Volume per atom and density in crystals that contain ruthenium

For 15 crystals that contain ruthenium I give here the volume per atom and density. The values come from my own calculations with TPSS, run in VASP 6.6.1. Mean atomic masses are taken from the formula of each crystal. They are not calculated results.

```json
[
  {"crystal": "LiRuN", "structure": "P6_3mc", "volume per atom (Å³)": 12.70, "mean atomic mass (u)": 40.67, "density (g/cm³)": 5.320},
  {"crystal": "TaRu", "structure": "CsCl type", "volume per atom (Å³)": 15.74, "mean atomic mass (u)": 141.01, "density (g/cm³)": 14.874},
  {"crystal": "CaRu2Ge2", "structure": "I4/mmm", "volume per atom (Å³)": 18.17, "mean atomic mass (u)": 77.50, "density (g/cm³)": 7.081},
  {"crystal": "Al2NiRu", "structure": "P4/mmm", "volume per atom (Å³)": 12.61, "mean atomic mass (u)": 53.43, "density (g/cm³)": 7.034},
  {"crystal": "PtRu2", "structure": "P-62m", "volume per atom (Å³)": 14.12, "mean atomic mass (u)": 132.41, "density (g/cm³)": 15.576},
  {"crystal": "RuSb2", "structure": "Pnnm", "volume per atom (Å³)": 21.39, "mean atomic mass (u)": 114.86, "density (g/cm³)": 8.915},
  {"crystal": "Ru2SiGe3", "structure": "P3m1", "volume per atom (Å³)": 16.77, "mean atomic mass (u)": 74.69, "density (g/cm³)": 7.396},
  {"crystal": "Ti3Ru2Os", "structure": "P-3m1", "volume per atom (Å³)": 14.47, "mean atomic mass (u)": 89.33, "density (g/cm³)": 10.254},
  {"crystal": "RuTe2", "structure": "Pnnm", "volume per atom (Å³)": 23.16, "mean atomic mass (u)": 118.76, "density (g/cm³)": 8.515},
  {"crystal": "K2ZrRuO6", "structure": "Fm-3m", "volume per atom (Å³)": 13.06, "mean atomic mass (u)": 36.65, "density (g/cm³)": 4.660},
  {"crystal": "Al2NiRu", "structure": "P4mm", "volume per atom (Å³)": 12.67, "mean atomic mass (u)": 53.43, "density (g/cm³)": 7.001},
  {"crystal": "Al2NiRu", "structure": "I4/mmm", "volume per atom (Å³)": 12.63, "mean atomic mass (u)": 53.43, "density (g/cm³)": 7.026},
  {"crystal": "NbRu", "structure": "CsCl type", "volume per atom (Å³)": 15.90, "mean atomic mass (u)": 96.99, "density (g/cm³)": 10.131},
  {"crystal": "Al3GaRu2", "structure": "C2", "volume per atom (Å³)": 13.88, "mean atomic mass (u)": 58.80, "density (g/cm³)": 7.035},
  {"crystal": "TaRuSb", "structure": "half-Heusler", "volume per atom (Å³)": 19.44, "mean atomic mass (u)": 134.59, "density (g/cm³)": 11.498}
]
```

A higher mean atomic mass mostly goes with a larger volume per atom in this table. Compare PtRu2 and CaRu2Ge2. Although the mean atomic mass of PtRu2 (132.41 u) is higher than that of CaRu2Ge2 (77.50 u), the volume per atom of PtRu2 (14.12 Å³) is smaller than that of CaRu2Ge2 (18.17 Å³). I compared the 3 crystals that contain nickel with the remainder. Their mean volume per atom is 12.64 Å³, that of the others 16.57 Å³.